**Table of maximum gap near the Fermi level and substitution energy for calcium-doped crystals**

Calculations with r2SCAN in VASP 6.6.1 gave the maximum gap near the Fermi level and substitution energy of 6 calcium-doped crystals shown in the table.

| crystal | crystal structure | defect | max. gap near the Fermi level (eV) | substitution energy (eV) |
|---|---|---|---|---|
| Ba2ZrHfO6 | P4/mmm | Ca-doped, cell of 30 atoms | 3.970 | 0.83 |
| ZrO2 | P4_2/nmc | Ca-doped, cell of 48 atoms | 4.535 | 7.24 |
| GaN | wurtzite | Ca-doped, cell of 36 atoms | 2.100 | 1.99 |
| Sr3V2O8 | R-3m | Ca-doped, cell of 52 atoms | 4.073 | 0.40 |
| K2ZrO3 | Pnma | Ca-doped, cell of 24 atoms | 3.544 | -0.01 |
| MgCdC2O6 | R-3 | Ca-doped, cell of 40 atoms | 4.227 | -0.56 |

No clear dependence of maximum gap near the Fermi level on substitution energy is apparent in these data. Maximum gap near the Fermi level: maximum 4.535 eV for Ca-doped ZrO2, minimum 2.100 eV for Ca-doped GaN. The defects are neutral. Their energies refer to atoms exchanged with the pure elements.